Computed band gaps of selected crystals that contain barium

The table lists the band gaps of 20 crystals that contain barium, calculated with SCAN in VASP. The calculations used crystal structures relaxed with PBE. Values of the mean atomic mass follow from the composition and were not obtained from the calculations.

| crystal | structure | mean atomic mass (u) | band gap (eV) |
|---|---|---|---|
| BaCrSb2 | I4/mmm | 108.21 | 0.00 |
| BaSrFeBiSe6 | F-43m | 96.36 | 0.00 |
| BaCuB2O5 | C2 | 33.61 | 1.81 |
| Ba2ZrHfO6 | Fm-3m | 64.04 | 3.78 |
| BaSr2Hf4PbO12 | I4/mmm | 71.29 | 3.72 |
| Ba2Tl2CuO6 | I4/mmm | 76.63 | 0.00 |
| BaAg4N2 | I4_1/amd | 85.26 | 0.00 |
| BaSnO2 | R3m | 72.01 | 2.01 |
| Ba3ZrSn2O9 | Cmmm | 58.98 | 2.33 |
| BaSb2 | Pa-3 | 126.95 | 0.00 |
| BaTi2SnS6 | P4/mmm | 54.41 | 0.00 |
| BaSb2 | C2/m | 126.95 | 0.00 |
| Ba2HfPbO6 | P4/mmm | 75.63 | 0.42 |
| BaZrAl2O6 | I-42m | 37.85 | 3.37 |
| Ba4SrO5 | I4/mmm | 71.69 | 2.47 |
| Ba2SrZr3O9 | P4/mmm | 52.00 | 3.67 |
| BaSn2PbO6 | P4/mmm | 67.79 | 1.21 |
| BaSb2 | P2_1/m | 126.95 | 0.00 |
| BaSrHfTiO6 | I-4 | 54.73 | 2.86 |
| Ba2TaBiO6 | P4/mmm | 76.06 | 0.00 |

There is a tendency for the mean atomic mass to be lower in crystals whose band gap is larger. This does not hold for BaSr2Hf4PbO12 and BaCuB2O5: BaSr2Hf4PbO12 has the larger band gap of the two, 3.72 eV compared with 1.81 eV, while its mean atomic mass of 71.29 u is higher than the 33.61 u of BaCuB2O5. The 4 crystals that contain zirconium have a mean band gap of 3.29 eV. For the others, the mean is 0.91 eV.